## Outward shift of the neighbours and maximum shift of a host atom of point defects in crystals that contain sulfur

The table holds outward shift of the neighbours and maximum shift of a host atom for 9 point defects in crystals that contain sulfur. The values come from CHGNet 0.3.0 calculations run in the chgnet package.

| crystal | crystal structure | defect | mean outward shift of neighbours (Å) | max. shift of a host atom (Å) |
|---|---|---|---|---|
| ZrHf2Se3S3 | – | S vacancy (next to 1 Hf and 2 Zr), sheet, cell of 26 atoms | 0.204 | 0.23 |
| ZnCd3Se2S2 | P3m1 | Cd-on-Se antisite (next to 1 Cd and 3 Zn), cell of 32 atoms | 0.165 | 0.17 |
| Rb3InS3 | C2/m | Rb vacancy (next to 6 S), cell of 27 atoms | 0.149 | 0.34 |
| Rb2S | antifluorite | Rb vacancy, cell of 23 atoms | 0.126 | 0.28 |
| ZnCd3SeS3 | R3m | Se-on-S antisite, cell of 32 atoms | 0.104 | 0.13 |
| ZnS | R3m | Zn vacancy (site 3 of 5), cell of 29 atoms | 0.067 | 0.11 |
| Zn2Cd4Se5S | P3m1 | Se vacancy (site 3 of 5), cell of 35 atoms | 0.040 | 0.21 |
| CdCu2SnS4 | I-42m | Cd vacancy, cell of 31 atoms | -0.037 | 0.10 |
| Mg3CdS4 | R3m | Mg-on-Cd antisite, −1.5% biaxial strain in the (111) plane, cell of 32 atoms | -0.086 | 0.09 |

Where the maximum shift of a host atom is larger, the outward shift of the neighbours is mostly larger too. The Rb vacancy in Rb3InS3 goes against this: its maximum shift of a host atom is larger than that of the S vacancy in ZrHf2Se3S3 (0.34 Å against 0.23 Å), yet its outward shift of the neighbours is smaller (0.149 Å against 0.204 Å). Outward shift of the neighbours ranges from -0.086 Å for the Mg-on-Cd antisite in Mg3CdS4 to 0.204 Å for the S vacancy in ZrHf2Se3S3. Mean outward shift of the neighbours: 0.037 Å for the 5 crystals that contain cadmium, 0.137 Å for the rest.